**Results for crystals of two elements: elastic constant C11, mean nearest-neighbour distance and Young's modulus**

We calculated the elastic constant C11, mean nearest-neighbour distance and Young's modulus of 9 crystals of two elements with PBE, using GPAW. The results are collected in the table.

| crystal | C11 (GPa) | mean nearest-neighbour distance (Å) | Young's modulus (GPa) |
|---|---|---|---|
| Na2Te (P6_3/mmc) | 35 | 3.184 | 16 |
| NaPb3 (Cu3Au type) | 44 | 3.493 | 31 |
| SrGa3 (Cu3Au type) | 66 | 3.206 | 65 |
| LaTe (rock salt) | 140 | 3.240 | 58 |
| LuAl3 (Cu3Au type) | 161 | 2.964 | 150 |
| ZnO (wurtzite) | 189 | 1.999 | 112 |
| HfO2 (P4_2/nmc) | 366 | 2.081 | 158 |
| CoRh (WC type) | 383 | 2.605 | 284 |
| TiO2 (fluorite) | 595 | 2.094 | 226 |

The Young's modulus was highest for CoRh (284 GPa) and lowest for Na2Te (16 GPa). In most cases, the crystals with the higher elastic constant C11 also showed the higher Young's modulus. The trend did not hold for LaTe and SrGa3: LaTe had the higher elastic constant C11 (140 GPa, against 66 GPa for SrGa3), but its Young's modulus, 58 GPa, was lower than that of SrGa3, 65 GPa.